### Bulk modulus, Young's modulus and formation energy across crystals of space group Cm that contain selenium, calculated values

The table below lists the bulk modulus, Young's modulus and formation energy of 10 crystals of space group Cm that contain selenium, which I calculated with rev-vdW-DF2 in VASP.

```
crystal    bulk modulus (GPa)  Young's modulus (GPa)  formation energy (eV/atom)
W3Se5S                   51.0                  87.41                      -0.618
Sb2Te3Se2                14.0                  20.95                       0.002
TiPtSe2S2                40.3                  57.82                      -0.825
PtSnSe2S2                37.5                  54.96                      -0.427
W3TeSe2S3                52.5                  88.06                      -0.650
Sb4TeSe5                 36.5                  56.43                      -0.254
W3SeS5                   57.0                  97.50                      -0.897
Al3InSe4                 28.6                  42.65                      -0.669
AlInSe2                  26.8                  39.14                      -0.628
WSeS                     53.2                  90.54                      -0.760
```

Of all entries, Sb2Te3Se2 shows the highest formation energy (0.002 eV/atom), while W3SeS5 shows the lowest formation energy (-0.897 eV/atom). Sorting the table by formation energy puts most crystals in roughly the reverse order by bulk modulus, so a higher formation energy usually means a lower bulk modulus. Not every crystal fits. Compared with Al3InSe4, W3Se5S has a higher formation energy (-0.618 eV/atom versus -0.669 eV/atom) but a higher bulk modulus (51.0 GPa versus 28.6 GPa). The same happens with PtSnSe2S2 and AlInSe2. Although PtSnSe2S2 has the higher formation energy (-0.427 eV/atom versus -0.628 eV/atom), its bulk modulus is higher: 37.5 GPa against 26.8 GPa for AlInSe2.